Crystals that contain tin compared by transverse speed of sound, longitudinal speed of sound, density and maximum zone-centre phonon frequency without LO shift

The transverse speed of sound, longitudinal speed of sound, density and maximum zone-centre phonon frequency without LO shift of 12 crystals that contain tin were calculated with MACE-MPA-0, using MACE, and are collected in the table.

| crystal | structure | transverse speed of sound (km/s) | longitudinal speed of sound (km/s) | density (g/cm³) | max. phonon at Γ, no LO shift (cm⁻¹) |
|---|---|---|---|---|---|
| EuSnN2 | P3m1 | 0.966 | 3.313 | 6.912 | 521.00 |
| Ba3HfSn2O9 | P4/mmm | 3.449 | 5.930 | 7.311 | 666.84 |
| SiGe2SnO8 | C2/m | 4.615 | 8.017 | 5.861 | 792.24 |
| WSnO4 | P4/mmm | 3.125 | 6.412 | 9.429 | 621.25 |
| RuSnPb2O6 | C2/m | 2.336 | 4.721 | 9.047 | 602.00 |
| ZnCdSnO4 | Pmma | 2.674 | 5.442 | 6.391 | 635.44 |
| CsSnBr3 | cubic perovskite | 1.526 | 2.794 | 4.003 | 57.31 |
| CdSnPb2Se4 | R3m | 1.529 | 3.123 | 7.175 | 164.87 |
| SnSe | rock salt | 1.831 | 3.534 | 5.942 | 37.95 |
| ScPdSn | half-Heusler | 2.034 | 4.130 | 6.694 | 175.39 |
| Nb6AlSnC2 | Fm-3m | 2.758 | 5.783 | 7.736 | 503.00 |
| BaSnO3 | cubic perovskite | 3.470 | 5.945 | 6.892 | 562.19 |

Where the transverse speed of sound is higher, the longitudinal speed of sound is mostly higher too. The tendency does not hold for Ba3HfSn2O9 and WSnO4. Although Ba3HfSn2O9 has the higher transverse speed of sound of the two (3.449 km/s, 3.125 km/s), its longitudinal speed of sound of 5.930 km/s is lower than the 6.412 km/s of WSnO4.